Listed below are 15 films with (11-20) faces with their ionisation energy and band gap, each worked out in GPAW with HSE06@PBE. The atomic positions and cell shapes were relaxed in advance, using PBEsol.

\begin{tabular}{lrrrr}
\hline
crystal & crystal structure & film & ionisation energy (eV) & band gap (eV) \\
\hline
CdZnS2(11-20) & R3m & 7.9 Å & 6.78 & 3.04 \\
Ag2BrCl(11-20) & R-3m & 7.9 Å & 6.68 & 2.40 \\
Cd2SeS(11-20) & P3m1 & 4.2 Å & 6.62 & 3.12 \\
ZnCd3Se4(11-20) & P3m1 & 4.2 Å & 6.54 & 3.12 \\
GaAlN2(11-20) & R3m & 7.8 Å & 6.51 & 3.20 \\
AlBN2(11-20) & R3m & 5.7 Å & 6.20 & 3.90 \\
GaInN2(11-20) & P3m1 & 10.1 Å & 6.07 & 1.62 \\
MgSiN2(11-20) & R3m & 4.6 Å & 5.95 & 2.57 \\
SiC(11-20) & wurtzite & 6.2 Å, H-capped & 5.93 & 4.42 \\
AlGaInP3(11-20) & P3m1 & 5.9 Å & 5.89 & 1.20 \\
LiInAsCl(11-20) & R3m & 8.4 Å & 5.67 & 2.33 \\
MgCdSe2(11-20) & R-3m & 7.9 Å & 5.58 & 1.39 \\
GaAlAs2(11-20) & R3m & 6.0 Å & 5.54 & 0.82 \\
AlSb(11-20) & wurtzite & 13.1 Å & 5.19 & 1.58 \\
BaSrNF(11-20) & R3m & 5.8 Å & 2.87 & 1.21 \\
\hline
\end{tabular}

A larger band gap mostly goes with a higher ionisation energy here, although the trend is not strict. SiC(11-20) goes against this: its band gap is larger than that of Ag2BrCl(11-20) (4.42 eV against 2.40 eV), yet its ionisation energy is lower (5.93 eV against 6.68 eV). AlBN2(11-20) and CdZnS2(11-20) also go against the trend: AlBN2(11-20) has the larger band gap (3.90 eV against 3.04 eV), yet its ionisation energy of 6.20 eV is lower than the 6.78 eV of CdZnS2(11-20). Of all the crystals in the table, CdZnS2(11-20) has the highest ionisation energy at 6.78 eV, while BaSrNF(11-20) has the lowest ionisation energy at 2.87 eV. With band gap values of 1.20 eV and 1.21 eV, AlGaInP3(11-20) and BaSrNF(11-20) are hard to tell apart, but their ionisation energy of 5.89 eV and 2.87 eV sets them clearly apart.